Data: ionisation energy, surface energy, band gap and electron affinity of 8 films that contain nitrogen, each value calculated in the unnamed code with PBEsol.

\begin{tabular}{lrrrrrr}
\hline
crystal & crystal structure & film & ionisation energy (eV) & surface energy (J/m²) & band gap (eV) & electron affinity (eV) \\
\hline
MgGa2SiN4(100) & I-42m & 11.4 Å & 6.0 & 3.301 & 0.19 & 5.776 \\
AlN(110) & zinc blende & 12.4 Å & 5.7 & 2.427 & 2.72 & 3.006 \\
GaAlN2(100) & P-4m2 & 7.9 Å & 5.6 & 2.184 & 1.81 & 3.777 \\
GaN(11-20) & wurtzite & 4.8 Å & 5.7 & 1.960 & 1.31 & 4.353 \\
CdSiN2(010) & Pna2\_1 & 16.7 Å & 5.7 & 1.878 & 1.55 & 4.194 \\
Li2SnN2(11-20) & P-3m1 & 6.5 Å & 4.4 & 1.482 & 0.84 & 3.564 \\
Al3GaP2N2(11-20) & P3m1 & 7.0 Å & 5.4 & 0.565 & 1.41 & 3.943 \\
Ba2ZnAsN(010) & P2\_1/m & 4.1 Å & 2.4 & 0.554 & 0.88 & 1.484 \\
\hline
\end{tabular}

A higher ionisation energy generally goes with a larger electron affinity. AlN(110) and Al3GaP2N2(11-20) run against this tendency. AlN(110) has the higher ionisation energy, 5.7 eV against 5.4 eV, but its electron affinity, 3.006 eV, is smaller than the 3.943 eV of Al3GaP2N2(11-20). Averaged over the 4 crystals that contain gallium, the electron affinity is 4.462 eV. Averaged over the others, it is 3.062 eV.